Overview of the calculated Poisson's ratio, volume per atom and Young's modulus of crystals of space group P-6m2

The table lists the calculated Poisson's ratio, volume per atom and Young's modulus of 15 crystals of space group P-6m2. All values were obtained with PET-OMat-S in UPET.

```
crystal     Poisson's ratio  volume per atom (Å³)  Young's modulus (GPa)
TaNbVN3               0.229                10.277                  520.4
Ta2Nb2CrN5            0.252                10.578                  444.2
Ta2NbCN2              0.241                11.194                  484.4
Co9Mo                 0.311                11.376                  212.2
Fe7Si4                0.339                11.841                  167.8
NiCu6Pt               0.357                12.251                  137.5
CdNi4Ge               0.420                12.865                   73.1
Nb4BP2N               0.283                13.989                  260.7
NiIr5                 0.330                14.048                  316.1
V3Mn3Sn2              0.286                14.534                  135.2
Fe2TeSe               0.375                18.057                   45.4
ScZrInC               0.244                18.608                  135.7
LiMg7                 0.243                22.158                   48.0
Mg7Cd                 0.260                22.270                   49.9
CsRbNi2Cl6            0.340                26.798                   15.6
```

The Young's moduli and volumes per atom in the table are broadly anticorrelated: crystals with a higher Young's modulus mostly show a smaller volume per atom. An exception to this trend is NiIr5: its Young's modulus is higher than that of Fe7Si4 (316.1 GPa vs 167.8 GPa), yet its volume per atom is larger (14.048 Å³ vs 11.841 Å³). The 3 crystals that contain tantalum have a mean volume per atom of 10.683 Å³, whereas the mean for the remaining crystals is 16.566 Å³.